**Crystals that contain zirconium: Young's modulus, formation energy, elastic constant C44 and maximum zone-centre phonon frequency without LO shift**

The table lists the Young's modulus, formation energy, elastic constant C44 and maximum zone-centre phonon frequency without LO shift of 8 crystals that contain zirconium, calculated with MACE-MPA-0+D3(BJ) in MACE.

```
crystal             Young's modulus (GPa)  formation energy (eV/atom)  C44 (GPa)  max. phonon at Γ, no LO shift (cm⁻¹)
ZrSe2 (CdI2 type)                   55.70                     −1.3531       10.5                                 227.6
Zr2TiSe3S3 (P3m1)                   58.50                     −1.4108        8.3                                 323.5
Zr2Hf3S10 (P-3m1)                   62.83                     −1.6747        7.3                                 330.8
ZrPtS4 (P3m1)                       58.57                     −1.0155        6.6                                 338.6
ZrTi2S6 (P-3m1)                     63.49                     −1.4462        8.6                                 354.1
Zr4BiSb3O14 (R-3m)                 190.40                     −2.4734       75.1                                 740.5
BaZr2PbO6 (Fm-3m)                  214.16                     −3.0338       69.9                                 795.5
Zr3Si3N8 (P-6)                      46.02                     −1.1798       12.9                                 816.0
```

The Young's modulus is highest for BaZr2PbO6 (214.16 GPa) and lowest for Zr3Si3N8 (46.02 GPa). Formation energy and Young's modulus mostly run opposite: a higher formation energy usually means a lower Young's modulus. ZrPtS4 and ZrSe2 go against this. ZrPtS4 has the higher formation energy (−1.0155 eV/atom against −1.3531 eV/atom), yet its Young's modulus is higher: 58.57 GPa against 55.70 GPa. Of the crystals, 4 contain sulfur. Their mean Young's modulus is 60.85 GPa, against 126.57 GPa for the others.